This table summarizes mean nearest-neighbour distance and minimum direct gap of 8 crystals of three elements, as computed at the PBE+D3(BJ) level with VASP.

```
crystal           mean nearest-neighbour distance (Å)  minimum direct gap (eV)
As4Te3S3 (C2/m)                                2.5854                      0.2
HfSeS (Pm)                                     2.5764                      0.4
Zr3TiSe8 (Pmm2)                                2.5632                      0.5
GaAlAs2 (P-4m2)                                2.4551                      1.1
Mo2SeS3 (C2/m)                                 2.4190                      1.4
Au2BrCl (I4_1md)                               2.3466                      1.6
TaAlCl8 (P2)                                   2.2166                      2.7
CdH2O2 (Cm)                                    1.2424                      1.8
```

We find the smallest minimum direct gap for As4Te3S3, 0.2 eV, and the largest for TaAlCl8, 2.7 eV. Crystals with a larger mean nearest-neighbour distance tend to have a smaller minimum direct gap. Compared with CdH2O2, TaAlCl8 has a larger mean nearest-neighbour distance (2.2166 Å versus 1.2424 Å) and yet a larger minimum direct gap (2.7 eV versus 1.8 eV). Crystals that contain sulfur (3 in total) have a mean minimum direct gap of 0.7 eV, against 1.5 eV for the others.